MACE 0.3.16 was used to calculate the density, mean nearest-neighbour distance and formation energy of 14 crystals that contain oxygen with MACE-MPA-0+D3(BJ), and the results were entered in the table.

```
crystal,density (g/cm³),mean nearest-neighbour distance (Å),formation energy (eV/atom)
AlBiO3 (R-3c),8.63,2.0157,-2.320
TiRuBi2O6 (R-3m),8.61,2.0669,-1.701
TiSn2Pb3O9 (Pm),8.57,2.0737,-1.922
BaSrHf2O6 (P4/mmm),7.87,2.2370,-3.618
NbInO4 (Pban),6.47,1.9657,-2.301
SnTeO4 (Cmmm),6.34,2.1107,-1.472
Cu8SeO3 (F-43m),5.88,1.8775,-0.135
ZrHfTi2O8 (Cmm2),5.87,1.9826,-3.400
GaInO2 (R3m),5.60,2.0392,-1.318
MgGa2O4 (R3m),5.18,1.9416,-2.357
YScNb2O8 (P2),5.07,1.9706,-3.245
Si3GeO8 (C2/m),4.72,1.7839,-2.641
ScAl3O6 (Cm),3.64,1.8983,-3.124
SrCaLi8B4O12 (P2/m),2.59,1.6458,-2.640
```

AlBiO3 showed the highest density in the table (8.63 g/cm³), while the lowest density, 2.59 g/cm³, was found for SrCaLi8B4O12. The crystals with the larger mean nearest-neighbour distance generally also had the higher density. Compared with AlBiO3, SnTeO4 had a larger mean nearest-neighbour distance, 2.1107 Å against 2.0157 Å, but a lower density, 6.34 g/cm³ against 8.63 g/cm³, contrary to the tendency. With a mean nearest-neighbour distance of 2.0157 Å, AlBiO3 was close to GaInO2 (2.0392 Å), but its density of 8.63 g/cm³ differed clearly from the 5.60 g/cm³ of GaInO2. A mean density of 7.68 g/cm³ was found for the 3 crystals that contain titanium, compared with 5.64 g/cm³ for the remainder.